### Exercise: comparing bulk modulus, Young's modulus and formation energy across crystals that contain cobalt

The following table collects the bulk modulus, Young's modulus and formation energy for 20 crystals that contain cobalt. Every entry comes from a calculation with MACE-MPA-0 in MACE 0.3.16. These calculations say nothing about whether each crystal can be made, and a few exist only on paper.

| crystal | bulk modulus (GPa) | Young's modulus (GPa) | formation energy (eV/atom) |
|---|---|---|---|
| CoNiPd (P3m1) | 188 | 227.3 | 0.08 |
| Ta2Co3IrRu2 (C2/m) | 265 | 308.9 | −0.26 |
| Ta3Co5Rh2Ru2 (Pmm2) | 261 | 318.4 | −0.29 |
| CoPt (Imm2) | 239 | 276.0 | −0.07 |
| Hf2TiCo3SiGe2 (Pm) | 174 | 207.2 | −0.68 |
| MnCo4Pd2Pt (Pmmm) | 174 | 220.9 | 0.02 |
| Co3Ag5PdSn3 (P3m1) | 93 | 32.5 | 0.10 |
| Co4CuSi7 (P-43m) | 173 | 123.6 | −0.38 |
| CoPdIr2Si8 (R-3m) | 166 | 88.4 | −0.40 |
| MnAlFeCo (F-43m) | 179 | 254.0 | −0.29 |
| Lu4CoNiPt2Sb4 (R3m) | 108 | 133.0 | −0.98 |
| MnCo3 (P-6m2) | 184 | 235.6 | 0.04 |
| Co2NiPt (R3m) | 209 | 253.9 | 0.02 |
| Hf2CoNi3Si4 (C222) | 167 | 211.0 | −0.77 |
| Fe3Co2Ni2W (Cmm2) | 188 | 218.7 | 0.02 |
| Co3NiSi2 (Pm) | 225 | 255.8 | −0.48 |
| Ti2CoAuGe2 (Pmn2_1) | 160 | 165.1 | −0.47 |
| Co2Te3 (R-3) | 71 | 93.8 | −0.20 |
| Ti2CoCuSb2 (R3m) | 121 | 146.6 | −0.41 |
| FeCoRuSi (F-43m) | 241 | 262.3 | −0.32 |

The highest formation energy in the table belongs to Co3Ag5PdSn3 (0.10 eV/atom). The lowest belongs to Lu4CoNiPt2Sb4 (−0.98 eV/atom). There is no obvious tendency linking formation energy and bulk modulus among these crystals.